Bulk modulus, Poisson's ratio, elastic constant C44 and minimum direct gap of crystals that contain bromine

Each row holds one of 9 crystals that contain bromine, together with its bulk modulus, Poisson's ratio, elastic constant C44 and minimum direct gap. The values come from PBE+D3 calculations run in CP2K 2026.2.

| crystal | structure | bulk modulus (GPa) | Poisson's ratio | C44 (GPa) | minimum direct gap (eV) |
|---|---|---|---|---|---|
| CuBr | zinc blende | 54 | 0.40 | 17.5 | 0.29 |
| Cs2InAgBr6 | Fm-3m | 26 | 0.32 | 11.9 | 0.22 |
| Cs2AgSbBr6 | Fm-3m | 26 | 0.31 | 10.4 | 1.94 |
| LiBr | zinc blende | 22 | 0.37 | 9.7 | 4.97 |
| CsRbBr2 | R-3m | 10 | 0.27 | 8.3 | 4.10 |
| SnPbBr6 | R3 | 13 | 0.31 | 7.3 | 1.45 |
| AgBr | rock salt | 44 | 0.40 | 6.1 | 2.57 |
| ZnSnBr6 | R3 | 18 | 0.28 | 6.1 | 1.69 |
| CdHgBr4 | P-4m2 | 15 | 0.39 | 2.5 | 1.74 |

As a tendency, bulk modulus and Poisson's ratio rise together. Entries with a higher bulk modulus generally show a higher Poisson's ratio. One exception is Cs2AgSbBr6: its bulk modulus is higher than that of CdHgBr4 (26 GPa against 15 GPa), yet its Poisson's ratio is lower, at 0.31 against 0.39. For the crystals that contain caesium, 3 in number, the mean Poisson's ratio is 0.30. The rest come to 0.36.